Calculations with RPBE, run in GPAW 26.7.0, gave the density of states near the Fermi level, maximum atomic spin moment and degree of spin polarisation near the Fermi level of 8 crystals that contain cobalt, which are listed in the table. All structures used here had first been relaxed with PBE. The mean atomic mass in the table was not a result of the calculations but followed from the formula of each crystal.

| crystal | structure | DOS within 0.2 eV of the Fermi level (states/eV per atom) | max. spin moment of an atom (μB) | degree of spin polarisation (%) | mean atomic mass (u) |
|---|---|---|---|---|---|
| Fe5Co3Pt2 | R-3m | 1.1 | 2.9 | 73.1 | 84.62 |
| Co5Cu | P-3m1 | 1.0 | 1.7 | 69.3 | 59.70 |
| Co3Cu | P-6m2 | 1.0 | 1.7 | 67.9 | 60.09 |
| Co3Pd | P-6m2 | 1.0 | 1.9 | 69.7 | 70.80 |
| CdCoO2 | P4/mmm | 0.9 | 2.5 | 98.0 | 50.84 |
| FeCoPd2 | Pmm2 | 0.9 | 3.0 | 68.0 | 81.90 |
| Fe2Co3Au3 | P-4m2 | 0.8 | 3.0 | 63.2 | 109.92 |
| VCo2Si | Heusler | 0.8 | 1.1 | 74.9 | 49.22 |

Crystals with a higher mean atomic mass mostly had a larger maximum atomic spin moment as well. Against this tendency, Co3Cu had a higher mean atomic mass than CdCoO2 (60.09 u against 50.84 u) but a maximum atomic spin moment that was smaller (1.7 μB against 2.5 μB). Among the crystals in the table, 3 contain iron. Their mean maximum atomic spin moment came to 3.0 μB, while the remaining crystals averaged 1.8 μB.